This report covers 11 crystals that contain sulfur. Their effective hole mass and band gap were obtained from r2SCAN+rVV10 calculations carried out with VASP. We did not relax the structures with the same method. They had been relaxed with PBE before these calculations. We list the mean atomic mass as well, but it is fixed by the formula and not computed in these runs.

```
crystal            hole mass (mₑ)  band gap (eV)  mean atomic mass (u)
SnPb4SeS4 (I4mm)              0.2            0.5                115.47
Cd2TeS (Cm)                   0.3            0.8                 96.12
ZnPbS2 (R-3m)                 0.3            0.4                 84.17
ZrTi3S2O6 (C2/m)              0.5            0.4                 32.91
CdPb3Te3S (Pmm2)              0.5            0.6                143.61
Mg3CdTe3S (Pmm2)              0.6            1.9                 75.02
SrLuCuS3 (Cmcm)               0.7            1.6                 70.39
SiGe2SnS8 (C2)                0.9            2.0                 45.71
LuAl2GaS6 (R3)                1.0            2.2                 49.10
SiGeSn2S8 (C2)                1.0            2.0                 49.55
NaMn2InS4 (I-42m)             2.0            2.3                 46.99
```

In the effective hole mass column the two ends are NaMn2InS4 and SnPb4SeS4: NaMn2InS4 has the largest effective hole mass with 2.0 mₑ, and SnPb4SeS4 the smallest effective hole mass with 0.2 mₑ. The band gap and the effective hole mass broadly move together here. Where the band gap is larger, the effective hole mass is mostly larger too.

An example that breaks the trend is Cd2TeS, which has a larger band gap than ZrTi3S2O6 (0.8 eV and 0.4 eV) but an effective hole mass that is smaller (0.3 mₑ and 0.5 mₑ). The mean effective hole mass is 0.3 mₑ among the 3 crystals that contain lead and 0.9 mₑ among the rest.